# Minimum direct gaps of crystals that contain nitrogen

For 9 crystals that contain nitrogen, the minimum direct gaps were calculated with PBE using GPAW. The values are given below. The mean atomic mass in the table is not a result of the calculations but follows directly from the formula.

| crystal | structure | minimum direct gap (eV) | mean atomic mass (u) |
|---|---|---|---|
| BC2N | Pmm2 | 1.886 | 12.2 |
| ScAlN2 | P-3m1 | 1.394 | 25.0 |
| HfSi2N4 | Cc | 2.056 | 41.5 |
| InAlN2 | Pna2_1 | 1.520 | 42.5 |
| Zr3Ge3N8 | Imm2 | 1.092 | 43.1 |
| Zn2GeSnN4 | Pc | 0.692 | 47.3 |
| Ga3InN4 | P-6m2 | 0.732 | 47.5 |
| Ge3Sn3N8 | Imm2 | 0.238 | 49.0 |
| Y6GaInN8 | C2/m | 0.918 | 51.9 |

Mean atomic mass and minimum direct gap run roughly against each other: the crystals with a higher mean atomic mass mostly have a smaller minimum direct gap. An exception is found for Y6GaInN8 and Zn2GeSnN4: Y6GaInN8 has the higher mean atomic mass of the two (51.9 u against 47.3 u), yet its minimum direct gap is larger (0.918 eV against 0.692 eV).

A mean minimum direct gap of 0.674 eV is obtained for the 3 crystals that contain germanium, compared with 1.418 eV for the others. In terms of minimum direct gap, HfSi2N4 comes out on top with 2.056 eV, and Ge3Sn3N8 at the bottom with 0.238 eV.